# Computed Debye temperature, elastic constant C33, density and elastic constant C44 of crystals of space group I-4m2

The table below lists Debye temperature, elastic constant C33, density and elastic constant C44 for 7 crystals of space group I-4m2. These are calculated values, obtained with LDA using VASP 6.6.1. One thing to be aware of is that LDA tends to underestimate volumes slightly, and so to overestimate densities slightly.

```
crystal	elastic Debye temperature (K)	C33 (GPa)	density (g/cm³)	C44 (GPa)
In3AsP2	279.04	94.44	5.19	42.4
Al3Sb2As	309.89	89.90	4.16	41.1
GaIn2P3	334.66	112.72	4.72	50.7
SiGe9	377.53	126.41	5.16	65.3
Ga3AsP2	403.30	133.33	4.69	66.2
Si5Sn	469.00	136.54	3.27	61.3
Al3AsP2	474.68	124.28	2.88	58.3
```

Looking at the elastic constant C44, the range runs from 41.1 GPa for Al3Sb2As up to 66.2 GPa for Ga3AsP2. If you compare elastic constants C44 and elastic constants C33, the crystals with the higher elastic constants C44 mostly also have the higher elastic constants C33. An example that does not fit is SiGe9 against Si5Sn: 65.3 GPa against 61.3 GPa in elastic constant C44, but 126.41 GPa against 136.54 GPa in elastic constant C33, so the elastic constant C33 of SiGe9 is lower. The series Al3AsP2 58.3 GPa, Ga3AsP2 66.2 GPa, In3AsP2 42.4 GPa changes one element down a group, but the elastic constant C44 neither rises nor falls all the way.